## Crystals of space group Fd-3m: minimum direct gaps

For 6 crystals of space group Fd-3m, the following table gives the minimum direct gaps as calculated with LDA in FLEUR MaX-R8.1. For the structures, we rely on a prior relaxation with PBEsol. The mean atomic mass is given by the formula and is not a calculated result.

```
crystal   mean atomic mass (u)  minimum direct gap (eV)
Si3N4                    20.04                    3.300
Sc2Ti2O7                 27.06                    2.241
Ge3N4                    39.13                    2.075
Sc2Sn2O7                 39.94                    2.872
Sn3N4                    58.88                    0.477
Hf3N4                    84.50                    0.865
```

On the whole, the minimum direct gap falls as the mean atomic mass rises, with some exceptions. Compared with Sc2Ti2O7, Sc2Sn2O7 has a higher mean atomic mass, 39.94 u against 27.06 u, but a minimum direct gap that is larger, 2.872 eV against 2.241 eV. The minimum direct gap ranges from 0.477 eV for Sn3N4 to 3.300 eV for Si3N4.